# Computed lattice parameter b and lattice parameter c for crystals of space group Cmm2 that contain silicon

Listed below are the lattice parameter b and lattice parameter c of 7 crystals of space group Cmm2 that contain silicon, as calculated with SevenNet-0 using SevenNet.

| crystal | b (Å) | c (Å) |
|---|---|---|
| SiGeSn2O8 | 6.4968 | 6.09 |
| TiSiSn2O8 | 6.5635 | 6.11 |
| HfSiSn2O8 | 6.6141 | 6.24 |
| Hf2TiSiO8 | 6.6102 | 6.10 |
| Si5GeSn2 | 8.1057 | 5.90 |
| ZrFe3Mo3Si6 | 9.1274 | 7.85 |
| Si5Sn2C | 7.8602 | 5.63 |

No clear relation between the lattice parameter b and the lattice parameter c is apparent in this table. Of the crystals listed, ZrFe3Mo3Si6 has the largest lattice parameter c (7.85 Å) and Si5Sn2C the smallest lattice parameter c (5.63 Å).